Listed here are 11 crystals that contain caesium with their mean nearest-neighbour distance and density. The values were calculated with MACE-MPA-0, using MACE 0.3.16. The column of mean atomic mass is fixed by the formula of each crystal and is not a computed result.

```
crystal       structure  mean nearest-neighbour distance (Å)  density (g/cm³)  mean atomic mass (u)
CsScMo2O8         P-3m1                                1.953            3.207                 41.48
CsW2O6            Fd-3m                                2.119            6.761                 66.29
CsPd2O3            R-3m                                2.199            5.610                 65.62
CsLaSn2O6         I-42m                                2.233            6.973                 60.52
Cs2AuF4          I4/mmm                                2.456            5.552                 76.97
CsRbCl8              Pc                                2.490            2.376                 50.20
CsCrS2             R-3m                                2.694            4.512                 62.26
CsRbSnBr2Cl4      I-4m2                                2.811            3.382                 70.97
CsAgCl2          P4/nmm                                2.850            3.851                 77.92
CsCdI2Br         P4/mmm                                3.180            4.610                115.80
Cs4HfSnI12         R-3m                                3.200            4.447                130.65
```

Of the crystals listed, Cs4HfSnI12 has the largest mean nearest-neighbour distance, at 3.200 Å, and CsScMo2O8 the smallest, at 1.953 Å. A larger mean nearest-neighbour distance generally goes with a higher mean atomic mass in this table, with some exceptions. The tendency does not hold for CsRbCl8 and CsW2O6. With a mean nearest-neighbour distance of 2.490 Å, CsRbCl8 exceeds CsW2O6 (2.119 Å), while its mean atomic mass of 50.20 u is lower than the 66.29 u of CsW2O6.